## Calculated estimated Vickers hardness, c-axis lattice thermal conductivity at 300 K and bulk modulus for crystals that contain arsenic

The table lists 7 crystals that contain arsenic with their estimated Vickers hardness, c-axis lattice thermal conductivity at 300 K and bulk modulus. I calculated all values with PET-MAD-S 1.6 in UPET.

\begin{tabular}{lrrr}
\hline
crystal & estimated Vickers hardness (GPa) & c-axis lattice thermal conductivity at 300 K (W/(m K)) & bulk modulus (GPa) \\
\hline
Al3Ga3Sb5As (P3m1) & 4.7 & 17.9 & 53.6 \\
Al2GaSb2As (I-4m2) & 4.9 & 21.1 & 55.5 \\
In6SbAs3P2 (P3m1) & 3.9 & 8.9 & 56.2 \\
AlIn5As2P4 (P3m1) & 4.4 & 9.3 & 58.8 \\
Al2GaSbAs2 (P3m1) & 5.3 & 20.8 & 59.8 \\
GaIn2As2P (I-4m2) & 4.7 & 18.6 & 60.3 \\
Al3B2As3P2 (R3m) & 9.1 & 19.8 & 91.2 \\
\hline
\end{tabular}

I find the highest estimated Vickers hardness for Al3B2As3P2 (9.1 GPa) and the lowest for In6SbAs3P2 (3.9 GPa). On the whole, the estimated Vickers hardness follows the c-axis lattice thermal conductivity at 300 K: a higher c-axis lattice thermal conductivity at 300 K mostly comes with a higher estimated Vickers hardness.

Compare Al2GaSb2As with Al3B2As3P2: Al2GaSb2As has the higher c-axis lattice thermal conductivity at 300 K (21.1 W/(m K) versus 19.8 W/(m K)), but an estimated Vickers hardness (4.9 GPa) that is lower than that of Al3B2As3P2 (9.1 GPa). The 3 crystals that contain indium have a mean estimated Vickers hardness of 4.3 GPa. The others average 6.0 GPa.